### Table of density of states near the Fermi level and volume per atom for crystals that contain titanium

The table lists the density of states near the Fermi level and volume per atom of 14 crystals that contain titanium, calculated with rSCAN in VASP 6.6.1. The mean atomic mass is not a result of the calculations. It follows directly from the formula.

```
crystal	structure	mean atomic mass (u)	DOS within 0.2 eV of the Fermi level (states/eV per atom)	volume per atom (Å³)
Ti2CN	R-3m	30	0.323	9.8
TiO	rock salt	32	0.619	9.7
Ti3Nb2N5	R-3m	40	0.411	10.0
TiNbN2	C2/m	42	0.406	10.2
TiMoN2	Pmm2	43	0.060	9.8
TiAlCo2	P4/mmm	48	0.308	12.2
TiNb4C2N3	P-6m2	49	0.477	11.1
TiWO4	I-4m2	49	0.303	10.9
TiNi	CsCl type	53	1.284	13.3
TiTaC2	R-3m	63	0.286	10.6
TiMo	Cmmm	72	1.107	15.8
TiTa2N3	I4/mmm	75	0.420	10.3
TiTa3Si4	Pm-3m	88	0.545	16.8
TiTa3P4	Pm-3m	89	0.670	15.9
```

A larger volume per atom mostly goes with a higher mean atomic mass in this table. The tendency does not hold for TiAlCo2 and TiTa2N3: TiAlCo2 has the larger volume per atom, 12.2 Å³ against 10.3 Å³, but a lower mean atomic mass, 48 u against 75 u. A mean volume per atom of 10.2 Å³ is found for the 6 crystals that contain nitrogen, and one of 13.2 Å³ for the others. The volume per atom ranges from 9.7 Å³ for TiO to 16.8 Å³ for TiTa3Si4. Similar volume per atom does not mean similar mean atomic mass. For TiNbN2 and TiTa2N3 the volume per atom is 10.2 Å³ and 10.3 Å³, the mean atomic mass 42 u and 75 u.